# The electron affinity, ionisation energy and minimum direct gap of films with (010) faces

The following table gives the calculated electron affinity, ionisation energy and minimum direct gap of 10 films with (010) faces. The calculations were carried out with RPBE in GPAW 26.7.0. All calculations were performed on structures that had been relaxed with PBE beforehand.

| crystal | crystal structure | film | electron affinity (eV) | ionisation energy (eV) | minimum direct gap (eV) |
|---|---|---|---|---|---|
| ZnSiN2(010) | Pna2_1 | 9.5 Å | 3.5 | 5.9 | 2.7 |
| Al5GaAs4P2(010) | Cm | 18.0 Å | 4.1 | 5.1 | 1.5 |
| SnSiO4(010) | Cmmm | 13.0 Å | 5.7 | 7.1 | 1.5 |
| Ge3TeSeS(010) | Cm | 4.0 Å | 3.8 | 4.9 | 1.2 |
| Ga3AsP2(010) | Imm2 | 17.8 Å | 4.0 | 5.1 | 1.3 |
| Al2Ga2AsP3(010) | Cm | 9.8 Å | 3.8 | 5.5 | 1.9 |
| Ge2Sn2Te3Se(010) | Cm | 4.3 Å | 3.6 | 4.4 | 0.9 |
| HfO2(010) | P2_1/c | 10.4 Å | 1.8 | 3.5 | 1.7 |
| SiO2(010) | Cc | 4.4 Å | 2.0 | 7.9 | 5.9 |
| ZrHfO4(010) | Pmmn | 7.2 Å | 2.2 | 5.8 | 3.7 |

A tendency is seen for the ionisation energy to increase with the minimum direct gap: crystals with a larger minimum direct gap mostly show a higher ionisation energy. The tendency does not hold for HfO2(010) and Ga3AsP2(010). Here HfO2(010) has the larger minimum direct gap (1.7 eV, against 1.3 eV for Ga3AsP2(010)), but its ionisation energy, 3.5 eV, is lower than the 5.1 eV found for Ga3AsP2(010).